## Computed values of minimum direct gap, static permittivity and Poisson's ratio: crystals of space group R3m that contain oxygen

Calculations with PBEsol in VASP gave the minimum direct gap, static permittivity and Poisson's ratio shown here for 7 crystals of space group R3m that contain oxygen.

```
crystal  minimum direct gap (eV)  static relative permittivity  Poisson's ratio
CsNO3                        3.2                           4.7           0.3273
InAsO3                       3.1                           7.7           0.3713
CaZnO2                       1.6                           9.9           0.4236
TlNO3                        3.0                          10.4           0.3668
VGa3O7                       3.3                          10.6           0.3378
Al2O3                        4.1                          12.6           0.2840
HfGeO3                       3.6                          15.2           0.3320
```

- Crystals with a larger minimum direct gap tend to have a lower Poisson's ratio.
- An exception is InAsO3: its minimum direct gap is larger than that of TlNO3 (3.1 eV against 3.0 eV), but its Poisson's ratio is higher (0.3713 against 0.3668).
- Of all entries, CaZnO2 has the highest Poisson's ratio, 0.4236, and Al2O3 the lowest Poisson's ratio, 0.2840.